## Maximum atomic spin moments of crystals of four elements

We have now calculated the maximum atomic spin moments for 10 crystals of four elements, using rVV10 in VASP 6.6.1, and the results are collected in the table. We did not calculate the mean atomic mass. It is simply worked out from the formula.

| crystal | structure | max. spin moment of an atom (μB) | mean atomic mass (u) |
|---|---|---|---|
| TiReMo2Te8 | Pmm2 | 0.193 | 121 |
| MgTiSnTe4 | R3m | 0.356 | 100 |
| Pt2ReSnS8 | Cm | 0.542 | 79 |
| TaFePb2O6 | Pmm2 | 3.390 | 75 |
| VMoSe3S | P3m1 | 0.923 | 69 |
| FeSbSe2S2 | P-6m2 | 1.993 | 67 |
| VCrP2Se8 | C2 | 2.837 | 66 |
| VFeSe2S2 | P-6m2 | 1.718 | 55 |
| MgMnBr2Cl2 | C2/m | 4.413 | 52 |
| Fe2P2Br3N3 | Cm | 3.126 | 46 |

None of the other crystals reaches the maximum atomic spin moment of MgMnBr2Cl2, which is 4.413 μB, and none goes below that of TiReMo2Te8, which is 0.193 μB. On the whole, the maximum atomic spin moment goes down as the mean atomic mass goes up, although some crystals may not fit the trend. Compare TaFePb2O6 with VFeSe2S2. The mean atomic mass is higher for TaFePb2O6 (75 u against 55 u), but the maximum atomic spin moment of TaFePb2O6 is larger (3.390 μB against 1.718 μB).